## Computed densities of states near the Fermi level of crystals that contain tellurium

For 7 crystals that contain tellurium we calculated the densities of states near the Fermi level with PBE in ABINIT, and the results are gathered in the table below. The geometries were taken from an earlier relaxation with PBE+D3(BJ). The mean atomic mass is not a result of the calculations but follows directly from the chemical formula.

| crystal | DOS within 0.2 eV of the Fermi level (states/eV per atom) | mean atomic mass (u) |
|---|---|---|
| HfTe2 (CdI2 type) | 0.3 | 145 |
| ZrTeSe (P-6m2) | 0.4 | 99 |
| NbWTe4 (Cm) | 0.5 | 131 |
| TaPtTe2Se2 (P2/m) | 0.6 | 132 |
| BiTe (R-3m) | 0.6 | 168 |
| BiTe (zinc blende) | 0.8 | 168 |
| TaTeS (P-6m2) | 1.1 | 114 |

In this table the density of states near the Fermi level and the mean atomic mass show no clear relation to each other. The density of states near the Fermi level ranges from 0.3 states/eV per atom for HfTe2 up to 1.1 states/eV per atom for TaTeS.